Listed below are 7 crystals of space group P-3m1 that contain silicon. Their lattice parameter a, elastic constant C13, minimum optical phonon frequency and elastic constant C44 were calculated in SevenNet 0.13.0 with SevenNet-0.

```
crystal    a (Å)  C13 (GPa)  min. optical phonon at Γ (cm⁻¹)  C44 (GPa)
FeNi3Si2  3.9348      96.77                              113      31.55
Ni3PdSi2  3.9242     158.06                              111      41.50
Ni3PtSi2  3.9350     175.43                               89      26.91
Ni2RuSi6  3.8615     142.75                               40      13.29
Ni2IrSi6  3.9258     147.23                               24      10.20
ZnPtSi2   3.9337      52.98                              −56       9.48
SnSiO4    5.6074      75.01                             −249      17.50
```

Elastic constant C44 and minimum optical phonon frequency tend to rise together in this table. For SnSiO4 the elastic constant C44 is higher than for Ni2IrSi6 (17.50 GPa, 10.20 GPa), but the minimum optical phonon frequency is lower (−249 cm⁻¹, 24 cm⁻¹).

In this table, a negative phonon frequency stands for an imaginary one, which shows that the structure is unstable as given.